The calculations cover 10 crystals of space group Pca2_1. They were run with r2SCAN in VASP 6.6.1. The table collects the resulting density, lattice parameter c and effective hole mass.

| crystal | density (g/cm³) | c (Å) | hole mass (mₑ) |
|---|---|---|---|
| CdHgS2 | 6.06 | 6.821 | 0.24 |
| ZrSe2 | 5.90 | 6.483 | 0.32 |
| HfSe2 | 8.18 | 6.454 | 0.29 |
| ZrS2 | 4.26 | 6.177 | 0.43 |
| HfS2 | 6.84 | 6.137 | 0.39 |
| ZrO2 | 5.98 | 5.100 | 1.93 |
| GaAlN2 | 4.75 | 5.091 | 0.65 |
| HfO2 | 10.61 | 5.036 | 1.90 |
| ScAlN2 | 3.49 | 4.765 | 0.75 |
| AlBN2 | 3.48 | 4.444 | 0.64 |

Look at the lattice parameter c and the effective hole mass side by side. Where the lattice parameter c is larger, the effective hole mass is mostly smaller. One exception is ZrO2 against AlBN2. ZrO2 has the larger lattice parameter c (5.100 Å against 4.444 Å). Yet its effective hole mass is larger: 1.93 mₑ against 0.64 mₑ.

The effective hole mass is largest for ZrO2 (1.93 mₑ). It is smallest for CdHgS2 (0.24 mₑ). The mean effective hole mass is 0.35 mₑ for the 3 crystals that contain sulfur. It is 0.93 mₑ for the others. In HfO2 1.90 mₑ, HfS2 0.39 mₑ, HfSe2 0.29 mₑ, one element moves down its group. At each step the effective hole mass decreases.